Here you will find 7 point defects in crystals that contain iridium, each with its substitution energy and density of states near the Fermi level. None of these values are measured. They come from PBEsol calculations run in the unnamed code.

```
crystal    crystal structure                      defect  substitution energy (eV)  DOS within 0.4 eV of the Fermi level (states/eV per atom)
TaAl4Ir5              P4/mmm  Nb-doped, cell of 40 atoms                     0.050                                                      0.213
LaIrSi3                 I4mm  Pd-doped, cell of 25 atoms                     0.592                                                      0.330
Ir3Te4Se4                P-1   S-doped, cell of 33 atoms                     0.117                                                      0.347
ThIr3B2               P6/mmm  Pd-doped, cell of 36 atoms                     0.419                                                      0.373
Ba2IrO4               I4/mmm  Al-doped, cell of 35 atoms                    -6.245                                                      0.415
IrSn2               fluorite  Pt-doped, cell of 24 atoms                    -0.749                                                      0.423
Ir3W                P6_3/mmc  Ni-doped, cell of 24 atoms                     0.505                                                      0.590
```

We see no clear connection between the density of states near the Fermi level and the substitution energy of these crystals. Ni-doped Ir3W has the highest density of states near the Fermi level in the table, at 0.590 states/eV per atom. The lowest density of states near the Fermi level belongs to Nb-doped TaAl4Ir5, at 0.213 states/eV per atom.

All defects are neutral, and their energies refer to atoms exchanged with the pure elements.